### Films with (100) faces that contain germanium: band gap, ionisation energy and electron affinity

We calculated the band gap, ionisation energy and electron affinity of 13 films with (100) faces that contain germanium. The method was r2SCAN, and the program was VASP.

| crystal | crystal structure | film | band gap (eV) | ionisation energy (eV) | electron affinity (eV) |
|---|---|---|---|---|---|
| Mg2Ge3O8(100) | C2/m | 4.9 Å | 3.86 | 5.409 | 1.544 |
| SiGeO4(100) | Cmmm | 15.2 Å | 3.56 | 8.349 | 4.791 |
| GeSnO4(100) | I-4m2 | 3.9 Å | 2.85 | 7.976 | 5.127 |
| TiGeO4(100) | P-42_1m | 6.8 Å | 2.82 | 8.364 | 5.549 |
| GeO2(100) | rutile | 11.1 Å | 2.80 | 8.805 | 6.009 |
| BaLi2GeS4(100) | I-42m | 10.0 Å | 2.71 | 6.360 | 3.648 |
| GeSn(100) | Pmna | 4.3 Å, H-capped | 1.73 | 5.056 | 3.323 |
| SiGe(100) | Ama2 | 5.9 Å, H-capped | 1.69 | 4.843 | 3.148 |
| Si2Ge(100) | Imm2 | 7.8 Å, H-capped | 1.43 | 4.767 | 3.337 |
| Cu2GeSe3(100) | Imm2 | 4.0 Å | 0.82 | 4.900 | 4.080 |
| Sc2GeTe4(100) | I-4m2 | 8.8 Å | 0.72 | 4.848 | 4.127 |
| Ge2Sn(100) | C2/m | 12.6 Å, H-capped | 0.40 | 4.407 | 4.003 |
| NaAlGe(100) | P4/nmm | 8.3 Å | 0.20 | 3.318 | 3.117 |

Sorting by band gap roughly sorts the crystals by ionisation energy as well. Where the band gap is larger, the ionisation energy is usually higher. Compare Mg2Ge3O8(100) with GeO2(100). The band gap is 3.86 eV for Mg2Ge3O8(100) and 2.80 eV for GeO2(100). The ionisation energy, however, is 5.409 eV for Mg2Ge3O8(100) and 8.805 eV for GeO2(100), so that of Mg2Ge3O8(100) is lower.